**Crystals of space group Pm-3n: elastic constant C44, shear modulus and lattice parameter a**

Below are 9 crystals of space group Pm-3n. For each one, the table gives elastic constant C44, shear modulus and lattice parameter a. The values come from MACE-MPA-0 calculations in MACE 0.3.16.

```
crystal  C44 (GPa)  shear modulus (GPa)  a (Å)
Ta3Ir           83                   97   5.14
Nb3Pt           79                   91   5.19
NiMo3           75                   95   4.90
Nb3In           57                   54   5.33
Ta3Pd           56                   72   5.15
Nb3Cd           45                   51   5.29
AgMo3           45                   64   5.04
TiMo3           10                   32   5.02
NbMo3           10                   25   5.14
```

Sort the crystals by elastic constant C44. The shear modulus then mostly rises along the list. So a higher elastic constant C44 tends to go with a higher shear modulus. Compare Nb3Pt with NiMo3. Nb3Pt has the higher elastic constant C44: 79 GPa against 75 GPa. Its shear modulus is lower, though: 91 GPa against 95 GPa.